The volume per atom and Young's modulus of crystals of four elements

The table lists the volume per atom and Young's modulus of 11 crystals of four elements, calculated with PET-OMAD-S in UPET 0.3.1. The column for mean atomic mass reflects only the formula of each crystal, not any calculated property.

| crystal | structure | volume per atom (Å³) | Young's modulus (GPa) | mean atomic mass (u) |
|---|---|---|---|---|
| PdPtSiGe | Cc | 15.345 | 144.75 | 101 |
| MgHg3Se2S2 | Cm | 26.278 | 38.57 | 106 |
| Hg4PbSe2S3 | I4mm | 22.496 | 58.03 | 126 |
| YScInN3 | Cmcm | 12.738 | 259.66 | 48 |
| In4B2AsP5 | Cm | 20.297 | 106.68 | 59 |
| Cs4SnTeS3 | R3m | 39.875 | 12.31 | 97 |
| Al2In2Sb3As | Pmm2 | 30.037 | 61.24 | 90 |
| AlGa5PN5 | P3m1 | 12.402 | 205.36 | 40 |
| Tl2Pt10AsP | Pmmm | 16.158 | 147.65 | 176 |
| K2TaNbO6 | Fm-3m | 12.672 | 286.71 | 45 |
| Sc2AlGaSe6 | R3 | 22.251 | 72.49 | 66 |

The Young's modulus is highest for K2TaNbO6, with 286.71 GPa, and lowest for Cs4SnTeS3, with 12.31 GPa. In most pairs of crystals, the one whose volume per atom is larger has the lower Young's modulus.

YScInN3 has a larger volume per atom than AlGa5PN5 (12.738 Å³ against 12.402 Å³), yet its Young's modulus is higher, at 259.66 GPa against 205.36 GPa. The mean Young's modulus is 36.30 GPa for the 3 crystals that contain sulfur and 160.57 GPa for all other crystals in the table.